Band gap and volume per atom of crystals of space group R-3m

The band gap and volume per atom below are computed values. We got them with PBE+SOC in SIESTA, for 6 crystals of space group R-3m.

```
crystal	band gap (eV)	volume per atom (Å³)
NaClF2	2.6	16.7
InCu	0.0	18.6
CuSn	0.0	19.4
NaBrF2	2.3	19.5
GaP	0.8	21.4
NaIF2	2.1	23.8
```

Sort by the band gap and look at the volume per atom. It jumps around. No clear relation. Here's a series where just one element moves down its group: NaClF2 16.7 Å³, NaBrF2 19.5 Å³, NaIF2 23.8 Å³. Each step raises the volume per atom.